# Summary of substitution energy and maximum gap near the Fermi level in point defects in crystals that contain aluminium

The table lists the substitution energy and maximum gap near the Fermi level of 6 point defects in crystals that contain aluminium, calculated with LDA in SIESTA.

| crystal | crystal structure | defect | substitution energy (eV) | max. gap near the Fermi level (eV) |
|---|---|---|---|---|
| Ba2AlSbO6 | Fm-3m | Zn-doped, cell of 40 atoms | 5.4 | 1.31 |
| YScAl2N4 | P2/m | Zn-doped, cell of 32 atoms | 3.3 | 0.77 |
| AlIn5P6 | Pm | Hg-doped, cell of 24 atoms | 1.1 | 0.82 |
| GaAlAs2 | Cm | Hg-doped, cell of 24 atoms | 1.4 | 0.88 |
| LiAlO2 | R-3m | Na-doped, cell of 64 atoms | 1.1 | 6.63 |
| AlIn3P4 | R3m | Zn-doped, cell of 32 atoms | 1.4 | 1.14 |

For these crystals, knowing the substitution energy says little about the maximum gap near the Fermi level.

The defects are neutral, and their energies are for atoms exchanged with the pure elements.